The values in the following table, the mean nearest-neighbour distance and density of 9 crystals that contain titanium, were obtained from PBE calculations in CP2K 2026.2. Only the mean atomic mass is not a calculated result. It is obtained from the formula.

| crystal | mean nearest-neighbour distance (Å) | density (g/cm³) | mean atomic mass (u) |
|---|---|---|---|
| TiSi2C3 (I-4m2) | 1.925 | 3.4 | 23 |
| TiO2 (P3_221) | 1.819 | 2.2 | 27 |
| TiO2 (P4_2/nmc) | 1.896 | 4.3 | 27 |
| TiGeN2O (Cc) | 1.818 | 3.4 | 33 |
| TiAlSi (Fdd2) | 2.629 | 3.7 | 34 |
| TiBiO3 (cubic perovskite) | 2.153 | 8.0 | 61 |
| TiTl2F6 (P-3m1) | 2.154 | 6.0 | 63 |
| Ti2TaVMo2 (Imm2) | 2.716 | 8.7 | 87 |
| TiTaRe2 (P2/m) | 2.688 | 15.9 | 150 |

The largest mean nearest-neighbour distance belongs to Ti2TaVMo2 (2.716 Å) and the smallest to TiGeN2O (1.818 Å). Crystals with a larger mean nearest-neighbour distance tend to have a higher density as well. One exception is TiAlSi, which has a larger mean nearest-neighbour distance than TiBiO3 (2.629 Å against 2.153 Å) but a lower density (3.7 g/cm³ against 8.0 g/cm³). The comparison of Ti2TaVMo2 with TiTaRe2 shows that a similar mean nearest-neighbour distance (2.716 Å and 2.688 Å) does not imply a similar density (8.7 g/cm³ and 15.9 g/cm³).